Calculations with PBEsol in the unnamed code supplied the elastic constant C33, lattice parameter a and elastic constant C13 of the 14 crystals of space group I-42d that contain tellurium shown in the table.

| crystal | C33 (GPa) | a (Å) | C13 (GPa) |
|---|---|---|---|
| Ga2GeTe | 81.4 | 5.940 | 36.94 |
| GaCuTe2 | 79.0 | 5.984 | 44.57 |
| AlCuTe2 | 79.7 | 5.995 | 47.12 |
| InCuTe2 | 67.9 | 6.179 | 42.01 |
| AlAuTe2 | 72.0 | 6.209 | 48.83 |
| TlCuTe2 | 60.0 | 6.246 | 38.48 |
| GaAgTe2 | 61.9 | 6.271 | 41.45 |
| LiGaTe2 | 41.7 | 6.312 | 25.83 |
| YCuTe2 | 46.1 | 6.394 | 44.92 |
| AgInTe2 | 55.9 | 6.430 | 38.77 |
| Lu2GeTe | 55.3 | 6.446 | 42.98 |
| MgCdTe2 | 49.2 | 6.457 | 33.43 |
| In2SnTe | 50.5 | 6.570 | 28.69 |
| NaAlTe2 | 17.4 | 7.177 | 20.18 |

The lattice parameter a is largest for NaAlTe2, with 7.177 Å, and smallest for Ga2GeTe, with 5.940 Å. Where the elastic constant C33 is higher, the lattice parameter a is usually smaller.

One departure from the trend concerns Lu2GeTe and LiGaTe2. The elastic constant C33 is 55.3 GPa for Lu2GeTe and 41.7 GPa for LiGaTe2, while the lattice parameter a is 6.446 Å and 6.312 Å respectively, so the lattice parameter a of Lu2GeTe is larger. Of the entries, 4 contain gallium. Their lattice parameter a averages 6.127 Å, against 6.410 Å for the others. Replacing one element by the heavier members of its group does not change the lattice parameter a in a single direction: AlCuTe2 5.995 Å, GaCuTe2 5.984 Å, InCuTe2 6.179 Å, TlCuTe2 6.246 Å.